Computed Fermi velocity and maximum atomic spin moment for crystals of the CdI2 type

This report covers 6 crystals of the CdI2 type. Their Fermi velocity and maximum atomic spin moment were obtained from r2SCAN calculations carried out in VASP 6.6.1 and are given in the following table. Structural relaxation had been carried out in advance with rev-vdW-DF2, and the resulting geometries were used as given. The column for mean atomic mass requires no calculation, since it is determined by the formula.

```
crystal  mean atomic mass (u)  mean Fermi velocity (×10⁵ m/s)  max. spin moment of an atom (μB)
CrBr2                   70.60                            1.33                             3.826
FeBr2                   71.88                            1.57                             3.577
FeI2                   103.21                            1.40                             3.505
CrSe2                   69.98                            4.82                             2.839
FeTe2                  103.68                            2.99                             2.025
ReTe2                  147.14                            4.76                             1.547
```

Crystals with a larger maximum atomic spin moment tend to have a lower Fermi velocity, although the relation is not strict. The comparison of FeBr2 with FeI2 runs against this tendency. Although the maximum atomic spin moment of FeBr2 is larger, at 3.577 μB compared with 3.505 μB, its Fermi velocity of 1.57 ×10⁵ m/s is higher than the 1.40 ×10⁵ m/s of FeI2. Among all entries, the Fermi velocity is highest for CrSe2, with 4.82 ×10⁵ m/s, and lowest for CrBr2, with 1.33 ×10⁵ m/s. Averaged over the 3 crystals that contain iron, the Fermi velocity is 1.99 ×10⁵ m/s. For the remaining crystals the mean is 3.64 ×10⁵ m/s.